## Change in volume per atom, gap between filled and empty levels and maximum atomic spin moment across a set of boron-doped crystals

Each row of the table is one of 17 boron-doped crystals, and the columns give the change in volume per atom, gap between filled and empty levels and maximum atomic spin moment. These values were obtained by calculation with r2SCAN in the unnamed code.

| crystal | crystal structure | defect | change in volume (%) | gap between filled and empty levels (eV) | max. spin moment of an atom (μB) |
|---|---|---|---|---|---|
| Mg2SiSnO6 | R3 | B-doped, cell of 40 atoms | 1.30 | 0.0 | 0.23 |
| Ba3SiO5 | I4/mcm | B-doped, cell of 72 atoms | -1.04 | 0.0 | 0.08 |
| MgSiN2 | Pna2_1 | B-doped, cell of 32 atoms | -1.92 | 0.0 | 0.26 |
| Mg2GeO4 | spinel | B-doped, cell of 56 atoms | -1.80 | 0.0 | 0.18 |
| In2Ge2O7 | Fd-3m | B-doped, cell of 44 atoms | 0.62 | 0.1 | 0.42 |
| SiO2 | P3_221 | B-doped, cell of 27 atoms | -3.62 | 0.1 | 0.23 |
| CaZnC2O6 | R-3 | B-doped, cell of 40 atoms | 0.38 | 0.2 | 0.17 |
| GeS2 | Fdd2 | B-doped, cell of 36 atoms | -0.55 | 0.2 | 0.18 |
| MgGeN2 | Pna2_1 | B-doped, cell of 32 atoms | -3.09 | 0.3 | 0.34 |
| Th2SiGeO8 | I-4m2 | B-doped, cell of 48 atoms | -1.99 | 0.3 | 0.17 |
| Si3GeO8 | C2 | B-doped, cell of 48 atoms | -3.09 | 0.3 | 0.27 |
| GeO2 | Pbcn | B-doped, cell of 24 atoms | -0.73 | 0.6 | 0.55 |
| Y2Si2O7 | C2/m | B-doped, cell of 33 atoms | -1.66 | 0.7 | 0.56 |
| In2Si2O7 | C2/m | B-doped, cell of 44 atoms | -1.38 | 0.8 | 0.56 |
| CaGe2O5 | Pbam | B-doped, cell of 32 atoms | 0.82 | 0.9 | 0.45 |
| Sc2Ge2O7 | C2/m | B-doped, cell of 33 atoms | -3.16 | 1.1 | 0.54 |
| SrSiO3 | C2/c | B-doped, cell of 30 atoms | -1.58 | 1.2 | 0.37 |

A crystal with a larger gap between filled and empty levels will, more often than not, also have a larger maximum atomic spin moment. The trend breaks for B-doped Th2SiGeO8 and B-doped MgSiN2: B-doped Th2SiGeO8 has a larger gap between filled and empty levels (0.3 eV, against 0.0 eV for B-doped MgSiN2), but the maximum atomic spin moment of B-doped Th2SiGeO8 is smaller, at 0.17 μB against 0.26 μB.